Lattice parameter c and volume per atom of crystals of space group P2_1/m that contain phosphorus

Here we have 10 crystals of space group P2_1/m that contain phosphorus, and for each one the table lists the lattice parameter c and volume per atom, all calculated with MACE-MPA-0 in MACE.

```
crystal,c (Å),volume per atom (Å³)
Na3MnPCO7,9.0945,12.6
Th2P2SeS,8.3050,22.1
RbPH2O4,7.5853,14.2
Hf2CoP,7.3159,16.0
Si2GeP4,10.0336,21.9
Zr2NiP,7.3777,16.6
Ag3SnP7,6.5790,20.6
Na2ScPCO7,9.1871,13.7
Zr2CoP,7.4099,16.6
ZrHfNiP,7.3456,16.4
```

As for volume per atom and lattice parameter c, I can't see a clear link between them in these numbers. A pair worth pointing out is Th2P2SeS and Si2GeP4, whose volume per atom is nearly equal at 22.1 Å³ and 21.9 Å³ while their lattice parameter c clearly isn't, at 8.3050 Å and 10.0336 Å.